# Calculated change in volume per atom, density of states near the Fermi level and distance to the site's neighbours of point defects in crystals that contain selenium

We ran PBEsol calculations in the unnamed plane-wave code for 10 point defects in crystals that contain selenium. The table shows the resulting change in volume per atom, density of states near the Fermi level and distance to the site's neighbours.

| crystal | crystal structure | defect | change in volume (%) | DOS within 0.4 eV of the Fermi level (states/eV per atom) | mean distance to neighbours (Å) |
|---|---|---|---|---|---|
| Ti3SeS2 | Cm | Sn-doped, cell of 36 atoms | 2.7 | 0.39 | 2.6576 |
| Cu3AsSe4 | I-42m | Br-doped, cell of 32 atoms | 0.8 | 0.42 | 2.6073 |
| InAgSe2 | P4/nmm | Hg-doped, cell of 32 atoms | 0.8 | 0.29 | 2.8736 |
| Fe2SeO | Cmmm | Cl-doped, cell of 32 atoms | 2.3 | 0.96 | 2.2484 |
| Ni3Se4 | C2/m | 25% S | −3.8 | 0.61 | 2.3540 |
| ThMnSe3 | Cmcm | 16.7% P | −9.4 | 0.49 | 2.7120 |
| Ti3Se4 | P6_3/m | I-doped, cell of 28 atoms | 1.2 | 0.59 | 2.7852 |
| NiCu2SnSe4 | I-4 | Al-doped, cell of 32 atoms | −1.6 | 0.62 | 2.4234 |
| HgSn2Pb3Se6 | P-1 | Sb-doped, cell of 36 atoms | −0.3 | 0.19 | 2.9073 |
| CrNiSe2 | P-3m1 | S-doped, cell of 36 atoms | −0.6 | 0.62 | 2.2770 |

The density of states near the Fermi level and the change in volume per atom show no clear relation in this table.